Calculated band gap and electron affinity of sheets that contain selenium

For 11 sheets that contain selenium, the band gap and electron affinity below were calculated with optB86b-vdW in VASP 6.6.1. The geometries come from an earlier relaxation with another method, PBE+D3(BJ).

| crystal | form | band gap (eV) | electron affinity (eV) |
|---|---|---|---|
| BiSbTeSe2 | 3 layers | 0.473 | 4.945 |
| ZrHfSe2S2 | 2 layers | 0.374 | 5.455 |
| GaSe | 3 layers | 1.206 | 4.267 |
| Bi4Te2Se3S | 2 layers | 0.401 | 5.003 |
| W2SeS3 | 2 layers | 1.348 | 4.289 |
| Mo2Se3S | 2 layers | 1.140 | 4.417 |
| BiSbTe2Se | 2 layers | 0.405 | 4.633 |
| GeSn3Se8 | 2 layers | 0.253 | 5.727 |
| Zr2Se3S | 2 layers | 0.325 | 5.446 |
| WMoSe4 | 3 layers | 0.940 | 4.156 |
| HfSe2 | turned 180°, Se over Se | 0.603 | 5.667 |

Where the band gap is larger, the electron affinity tends to be smaller. The tendency does not hold for HfSe2 against Bi4Te2Se3S. With a band gap of 0.603 eV against 0.401 eV, HfSe2 still has an electron affinity of 5.667 eV, which is larger than the 5.003 eV of Bi4Te2Se3S.

Another exception follows from W2SeS3 and WMoSe4. Although W2SeS3 has a larger band gap (1.348 eV, against 0.940 eV for WMoSe4), its electron affinity is larger: 4.289 eV against 4.156 eV. At 1.348 eV, the band gap of W2SeS3 is the largest. At 0.253 eV, that of GeSn3Se8 is the smallest. For the 3 crystals that contain tellurium, the mean band gap is 0.426 eV. For the rest it is 0.774 eV.